Calculated formation energy, longitudinal speed of sound and elastic constant C13 of crystals of space group R3c

The table lists the formation energy, longitudinal speed of sound and elastic constant C13 of 13 crystals of space group R3c, which we calculate with PBEsol in VASP 6.6.1.

```
crystal	formation energy (eV/atom)	longitudinal speed of sound (km/s)	C13 (GPa)
MgSiO3	-2.7712	10.5	117
ScGaO3	-2.7631	7.6	116
HfCdO3	-2.6132	5.7	134
AlBiO3	-2.2117	5.4	52
CuSiO3	-1.7263	8.0	128
MgPbO3	-1.7130	5.3	76
LiOsO3	-1.4069	5.9	144
NaBiO3	-1.1895	5.0	68
RuBiO3	-1.0360	5.2	124
LiTaSe3	-0.7652	3.5	38
AlInSe3	-0.6216	4.4	43
AgNO3	-0.3458	3.1	22
Au3PS3	-0.0495	2.4	31
```

Crystals with a higher elastic constant C13 mostly have a higher longitudinal speed of sound as well. A comparison of HfCdO3 and MgSiO3 runs against this tendency. HfCdO3 has the higher elastic constant C13 of the two (134 GPa against 117 GPa), while its longitudinal speed of sound (5.7 km/s) is lower than that of MgSiO3 (10.5 km/s). The 10 crystals that contain oxygen have a mean elastic constant C13 of 98 GPa, and the others have one of 37 GPa.